## Table of gap between filled and empty levels and maximum atomic spin moment for point defects in crystals that contain nitrogen

The table below contains 7 point defects in crystals that contain nitrogen, together with their gap between filled and empty levels and maximum atomic spin moment as calculated in the unnamed plane-wave code with HSE06+D3(BJ). The crystal structures had been relaxed with PBE before these calculations.

```
crystal	crystal structure	defect	gap between filled and empty levels (eV)	max. spin moment of an atom (μB)
AlGa2N3	P6_3mc	Ga vacancy (site 2 of 2), cell of 47 atoms	1.19	0.58
Ge2SiN4	Pm	Ge vacancy (site 1 of 4), cell of 41 atoms	1.53	0.62
ScGa2N3	P6_3mc	C-doped, cell of 48 atoms	1.40	0.45
Al6As3P2N	P31m	Er-doped, cell of 36 atoms	1.28	2.98
TaNbAl2N4O2	P1	Al vacancy (site 1 of 2), cell of 29 atoms	0.57	0.58
YSc2In3N6	Cm	In vacancy (site 2 of 3), cell of 23 atoms	0.00	0.45
Ti4SN4O	Cm	C-doped, cell of 30 atoms	1.59	0.38
```

Of all crystals listed, Er-doped Al6As3P2N has the largest maximum atomic spin moment (2.98 μB), while C-doped Ti4SN4O has the smallest (0.38 μB). In this set of crystals, the gap between filled and empty levels does not follow the maximum atomic spin moment in any recognizable way. For the 3 crystals that contain aluminium, the maximum atomic spin moment averages 1.38 μB. The other crystals average 0.47 μB.